Results for crystals that contain oxygen: band gap, volume per atom and maximum zone-centre phonon frequency without LO shift

The band gap, volume per atom and maximum zone-centre phonon frequency without LO shift of 7 crystals that contain oxygen were computed with PBEsol+SOC. The unnamed code was used for all runs, and the table shows the results.

| crystal | structure | band gap (eV) | volume per atom (Å³) | max. phonon at Γ, no LO shift (cm⁻¹) |
|---|---|---|---|---|
| HfO2 | P4_2/nmc | 4.58 | 10.947 | 663.7 |
| ZrO2 | P4_2/nmc | 4.00 | 11.088 | 639.6 |
| BaZrO3 | cubic perovskite | 3.14 | 14.614 | 501.9 |
| TiO2 | P4_2/nmc | 2.45 | 9.665 | 667.9 |
| Cu2O | Pn-3m | 0.47 | 12.550 | 651.2 |
| WO3 | ReO3 type | 0.40 | 13.695 | 574.0 |
| Ag2O | Pn-3m | 0.00 | 17.363 | 563.2 |

As a tendency, the volume per atom is smaller in crystals whose maximum zone-centre phonon frequency without LO shift is higher. Cu2O and ZrO2 break the tendency. With 651.2 cm⁻¹, Cu2O has a higher maximum zone-centre phonon frequency without LO shift than ZrO2, which has 639.6 cm⁻¹. Yet the volume per atom of Cu2O, 12.550 Å³, is larger than that of ZrO2, 11.088 Å³. The largest volume per atom belongs to Ag2O, at 17.363 Å³. The smallest belongs to TiO2, at 9.665 Å³.